**The c-axis product of resistivity and mean free path and elastic constant C12 of crystals that contain iridium**

For this report I calculated the c-axis product of resistivity and mean free path and elastic constant C12 of 8 crystals that contain iridium, using PBEsol in VASP, and the results are gathered in the table below.

| crystal | c-axis product of resistivity and mean free path (×10⁻¹⁶ Ω m²) | C12 (GPa) |
|---|---|---|
| NbPtIrRu (P4mm) | 22.8 | 132.16 |
| NiIrGe (P4/nmm) | 9.1 | 204.85 |
| Ir3Si2 (P-3m1) | 15.5 | 197.33 |
| IrRuSiGe (P4mm) | 10.0 | 130.90 |
| Al3NiAgIr (P4mm) | 12.6 | 103.19 |
| NbCu2Ir (P4/mmm) | 13.6 | 235.95 |
| AlCuAgIr (P3m1) | 11.6 | 123.24 |
| AlCuIr2 (P3m1) | 12.7 | 154.94 |

For these crystals, the c-axis product of resistivity and mean free path and the elastic constant C12 seem to vary independently of each other. The c-axis product of resistivity and mean free path is largest for NbPtIrRu, at 22.8 ×10⁻¹⁶ Ω m², and smallest for NiIrGe, at 9.1 ×10⁻¹⁶ Ω m².

This type of calculation does not establish that every crystal listed can be made. Some of them exist only on paper.